We ran MGGAC calculations in VASP 6.6.1 on 13 crystals of four elements, and the table shows the resulting minimum direct gaps. The crystal structures used here had been relaxed beforehand with HSE06. Unlike the other columns, the mean atomic mass comes straight from the formula rather than from the calculations.

| crystal | minimum direct gap (eV) | mean atomic mass (u) |
|---|---|---|
| LaSc3InN5 (Imm2) | 0.7 | 46 |
| YSc2InN4 (P4mm) | 1.0 | 44 |
| Sc2AlInN4 (P4mm) | 1.1 | 36 |
| Sc2GaInN4 (P4mm) | 1.2 | 41 |
| CdCu2SiTe4 (I-42m) | 1.4 | 97 |
| YSc3InN5 (Imm2) | 1.4 | 41 |
| ZnAg2SiTe4 (I-4) | 1.9 | 102 |
| Sc3GaInN5 (Imm2) | 1.9 | 39 |
| MgAg2SiTe4 (I-4) | 2.0 | 97 |
| Al3Si5N9O (Pbcm) | 2.6 | 20 |
| LiAl2AgTe4 (I-4) | 3.0 | 85 |
| Ba2ScTaO6 (Fm-3m) | 3.9 | 60 |
| LiAl2AgS4 (I-4) | 4.0 | 37 |

We could not find any clear connection between the minimum direct gap and the mean atomic mass in these crystals. LiAl2AgS4 shows the largest minimum direct gap in this set, 4.0 eV, and LaSc3InN5 the smallest, 0.7 eV. Splitting the table helps here: the 6 crystals that contain indium reach a mean minimum direct gap of 1.2 eV, and the remaining ones 2.7 eV.